Results for sheets that contain sulfur: electron affinity and ionisation energy

Calculations with revPBE in GPAW 26.7.0 give the electron affinity and ionisation energy listed below for 6 sheets that contain sulfur. The crystal structures had been relaxed with PBE+D3(BJ) before these calculations.

<table>
<tr><th>crystal</th><th>form</th><th>electron affinity (eV)</th><th>ionisation energy (eV)</th></tr>
<tr><td>PtSeS</td><td>4 layers</td><td>4.36</td><td>4.39</td></tr>
<tr><td>MoS2</td><td>5 layers</td><td>4.27</td><td>5.16</td></tr>
<tr><td>ZrSeS</td><td>4 layers</td><td>5.73</td><td>5.86</td></tr>
<tr><td>Hf2TiSnS8</td><td>single layer</td><td>5.64</td><td>6.24</td></tr>
<tr><td>ZrHf3S8</td><td>single layer</td><td>5.10</td><td>6.29</td></tr>
<tr><td>ZrSnS4</td><td>single layer</td><td>6.20</td><td>6.43</td></tr>
</table>

Of all crystals listed, ZrSnS4 has the highest ionisation energy (6.43 eV), while PtSeS has the lowest (4.39 eV). The table shows a tendency for the ionisation energy to be higher in crystals whose electron affinity is larger. An exception is found in ZrSeS and ZrHf3S8: although the electron affinity of ZrSeS is larger (5.73 eV against 5.10 eV), its ionisation energy is lower than that of ZrHf3S8 (5.86 eV against 6.29 eV). Among the crystals listed, 3 contain zirconium. Their mean ionisation energy is 6.19 eV, compared with 5.26 eV for the rest.